# Calculated maximum zone-centre phonon frequency without LO shift, lattice parameter b, minimum optical phonon frequency and lattice parameter a for crystals of space group Pm that contain tin

Here, 11 crystals of space group Pm that contain tin are listed with their maximum zone-centre phonon frequency without LO shift, lattice parameter b, minimum optical phonon frequency and lattice parameter a. Each value was computed with GFN1-xTB in tblite.

```
crystal,"max. phonon at Γ, no LO shift (cm⁻¹)",b (Å),min. optical phonon at Γ (cm⁻¹),a (Å)
Si5SnN8,931.18,2.98,94.14,7.8269
Si5SnC6,834.85,3.18,122.36,5.5472
Si5Sn2C,653.41,3.73,13.79,5.5731
Ge8Sn3C,652.58,4.04,30.61,7.2005
Si3Sn,501.67,4.08,19.28,7.0656
Si7GeSn4,494.97,4.18,14.00,7.1719
Si5Sn2Pb,478.00,4.20,26.48,5.9903
Si5Sn7,447.13,4.21,-29.43,6.0591
Si5Ge5Sn2,412.38,4.12,-35.48,7.1171
SiGe10Sn,317.59,4.12,37.82,7.1295
Ge6SnPb,234.85,4.26,19.29,7.3502
```

In most cases, a larger lattice parameter b goes with a lower maximum zone-centre phonon frequency without LO shift. Comparing Si5Sn2Pb and SiGe10Sn shows an exception. The lattice parameter b is larger for Si5Sn2Pb (4.20 Å) than for SiGe10Sn (4.12 Å). The maximum zone-centre phonon frequency without LO shift, however, is higher for Si5Sn2Pb (478.00 cm⁻¹) than for SiGe10Sn (317.59 cm⁻¹). The largest lattice parameter b in the table belongs to Ge6SnPb (4.26 Å). The smallest lattice parameter b belongs to Si5SnN8 (2.98 Å).

The table lists the phonon frequencies. Imaginary frequencies are written in it as negative values. Such a frequency shows that the structure is not stable in this form.